### Distance to the site's neighbours and change in volume per atom for yttrium-doped crystals

These are my PBEsol results from VASP for 15 yttrium-doped crystals, listing the distance to the site's neighbours and change in volume per atom of each.

| crystal | crystal structure | defect | mean distance to neighbours (Å) | change in volume (%) |
|---|---|---|---|---|
| MgZnO2 | R3m | Y-doped, cell of 32 atoms | 2.12 | 3.7 |
| CdO | wurtzite | Y-doped, −1% biaxial strain in the (0001) plane, cell of 36 atoms | 2.14 | 0.4 |
| Mg3Zn5O8 | P3m1 | Y-doped, cell of 48 atoms | 2.15 | 2.1 |
| MgZn2O3 | P3m1 | Y-doped, cell of 36 atoms | 2.15 | 3.0 |
| Zr2HfTiO8 | I-4 | Y-doped, cell of 48 atoms | 2.22 | 1.1 |
| TiN | rock salt | Y-doped, cell of 32 atoms | 2.23 | 3.1 |
| Zr3HfO8 | I-42m | Y-doped, cell of 24 atoms | 2.25 | 2.2 |
| Sc2Si2O7 | C2/m | Y-doped, cell of 33 atoms | 2.27 | 1.5 |
| SrH2 | fluorite | Y-doped, cell of 48 atoms | 2.28 | −2.6 |
| HfWO4 | P4/mmm | Y-doped, cell of 24 atoms | 2.29 | 1.5 |
| LaNbO4 | C2/c | Y-doped, cell of 24 atoms | 2.38 | −2.8 |
| SrHfO3 | I4/mcm | Y-doped, cell of 30 atoms | 2.60 | −1.1 |
| SrZrB4C4 | P4/m | Y-doped, cell of 40 atoms | 2.65 | −1.5 |
| CaCu5 | P6/mmm | Y-doped, cell of 36 atoms | 3.09 | −0.3 |
| CaMgSi | Pnma | Y-doped, cell of 24 atoms | 3.22 | −0.8 |

The distance to the site's neighbours ranges from 2.12 Å for Y-doped MgZnO2 up to 3.22 Å for Y-doped CaMgSi. As a rough trend, the entries with a larger change in volume per atom have a smaller distance to the site's neighbours. One case that doesn't fit is Y-doped Zr3HfO8 compared with Y-doped CdO. The change in volume per atom of Y-doped Zr3HfO8 is 2.2 % and that of Y-doped CdO is 0.4 %, but the distance to the site's neighbours of Y-doped Zr3HfO8 (2.25 Å) is larger than the 2.14 Å of Y-doped CdO. Taking only the 10 crystals that contain oxygen, the average distance to the site's neighbours is 2.26 Å. The remaining crystals average 2.69 Å.